**Formation energy and mean nearest-neighbour distance in a set of crystals of space group P-4m2 that contain bromine**

For 10 crystals of space group P-4m2 that contain bromine, the table lists the formation energy and mean nearest-neighbour distance as computed with PET-OMat-S. I ran all calculations in UPET.

| crystal | formation energy (eV/atom) | mean nearest-neighbour distance (Å) |
|---|---|---|
| Cs2Li2BrCl3 | -1.9764 | 2.72 |
| Ni2BiBr | 0.2144 | 2.47 |
| Rb3KSe2Br12 | -1.0611 | 2.87 |
| Ni2SbBr | 0.0706 | 2.46 |
| Cs2Sn2Br3Cl3 | -1.4890 | 3.10 |
| Cs2Pb2Br3Cl3 | -1.5616 | 3.15 |
| Cs2Ge2Br3Cl3 | -1.3631 | 2.95 |
| Ni2PBr | -0.1063 | 2.25 |
| RbK3Se2Br12 | -1.0440 | 2.86 |
| Ni2AsBr | -0.0027 | 2.33 |

As a rule, though not without exceptions, the crystals with a higher formation energy are those whose mean nearest-neighbour distance is smaller. An exception is found for Ni2BiBr and Ni2PBr: the formation energy of Ni2BiBr is higher (0.2144 eV/atom against -0.1063 eV/atom), yet its mean nearest-neighbour distance is larger (2.47 Å against 2.25 Å). Along the series Ni2PBr -0.1063 eV/atom, Ni2AsBr -0.0027 eV/atom, Ni2SbBr 0.0706 eV/atom, Ni2BiBr 0.2144 eV/atom, the formation energy rises at every step.